### Crystals of space group P-3m1 that contain platinum: computed minimum optical phonon frequency, elastic constant C12 and formation energy

This memo covers 10 crystals of space group P-3m1 that contain platinum. For each one the table gives minimum optical phonon frequency, elastic constant C12 and formation energy, as calculated with PET-OMAD-S in UPET.

```
crystal,min. optical phonon at Γ (cm⁻¹),C12 (GPa),formation energy (eV/atom)
Al3Pt2,111.49,105.06,-0.98
Al2CuPt,127.65,116.09,-0.45
Al2InPt,45.37,49.15,-0.43
ZnAl2Pt,97.51,61.67,-0.43
CuPtSn2,101.47,90.72,-0.35
ZnPtGe2,53.55,80.90,-0.22
AgPtBi2,72.26,68.40,-0.14
Cs2PtC2,26.41,20.38,-0.05
K2PtC2,50.88,19.37,-0.03
Cu3Pt2,84.87,164.02,0.16
```

In most cases a higher elastic constant C12 goes along with a higher minimum optical phonon frequency. ZnPtGe2 goes against this: its elastic constant C12 is higher than that of ZnAl2Pt (80.90 GPa against 61.67 GPa), yet its minimum optical phonon frequency is lower (53.55 cm⁻¹ against 97.51 cm⁻¹). For minimum optical phonon frequency, the range runs from 26.41 cm⁻¹ for Cs2PtC2 up to 127.65 cm⁻¹ for Al2CuPt. The 3 crystals that contain copper have a mean minimum optical phonon frequency of 104.66 cm⁻¹, against 65.35 cm⁻¹ for the rest.